Gap between filled and empty levels and maximum atomic spin moment of point defects in crystals that contain selenium

Calculations with HSEsol in the unnamed code provide the gap between filled and empty levels and maximum atomic spin moment of the 6 point defects in crystals that contain selenium compiled below. The calculations used structures previously relaxed with rVV10.

```
crystal      crystal structure                                                                                        defect  gap between filled and empty levels (eV)  max. spin moment of an atom (μB)
GeSe                      Pnma                                                                    Rh-doped, cell of 32 atoms                                       0.7                               0.6
WMoSe2S2                  P3m1  Mo-on-Se antisite (next to 3 Mo), −1.5% biaxial strain in the (0001) plane, cell of 24 atoms                                       0.6                               1.9
Mo2Te3Se                  P3m1                                                                    Bi-doped, cell of 36 atoms                                       0.0                               0.2
W3MoSe8                   Imm2                                                                    In-doped, cell of 24 atoms                                       0.1                               0.4
WMoSe4                   P-6m2                                                             Li interstitial, cell of 25 atoms                                       0.0                               0.4
GeSb2Te2Se2                  –                                                             Bi-doped, sheet, cell of 28 atoms                                       0.0                               0.1
```

For the majority of entries, a larger gap between filled and empty levels is accompanied by a larger maximum atomic spin moment. Rh-doped GeSe and the Mo-on-Se antisite in WMoSe2S2 run counter to this trend. The gap between filled and empty levels is 0.7 eV for Rh-doped GeSe and 0.6 eV for the Mo-on-Se antisite in WMoSe2S2, whereas the maximum atomic spin moment is 0.6 μB and 1.9 μB, so that the maximum atomic spin moment of Rh-doped GeSe is smaller despite its larger gap between filled and empty levels.